**Mean nearest-neighbour distance, interlayer binding energy and band gap of sheets that contain iodine**

Using PBE+D3(BJ) in VASP 6.6.1, we obtained the mean nearest-neighbour distance, interlayer binding energy and band gap of 8 sheets that contain iodine. The table shows them.

```
crystal                              form  mean nearest-neighbour distance (Å)  binding energy of the two layers (J/m²)  band gap (eV)
Hf2IBrN2           turned 180°, I over Hf                                2.415                                    0.328          0.596
NiICl             turned 180°, Cl over Ni                                2.531                                    0.286          0.000
MgI2                turned 180°, I over I                                2.914                                    0.140          3.507
NbIN                turned 180°, I over N                                2.351                                    0.488          0.000
CuI                 turned 180°, I over I                                2.592                                    0.219          1.865
CdI2       turned 180°, I over a deeper I                                3.003                                    0.213          2.309
PbI2          parallel, I over a deeper I                                3.242                                    0.192          2.443
Al2GePbI2              parallel, I over I                                2.828                                    0.192          0.000
```

PbI2 has the largest mean nearest-neighbour distance, 3.242 Å. NbIN has the smallest mean nearest-neighbour distance, 2.351 Å. The mean nearest-neighbour distance largely runs against the interlayer binding energy. Crystals with a higher interlayer binding energy mostly show a smaller mean nearest-neighbour distance. An exception is CdI2. Its interlayer binding energy of 0.213 J/m² is higher than the 0.192 J/m² of Al2GePbI2. Its mean nearest-neighbour distance of 3.003 Å is larger than the 2.828 Å of Al2GePbI2.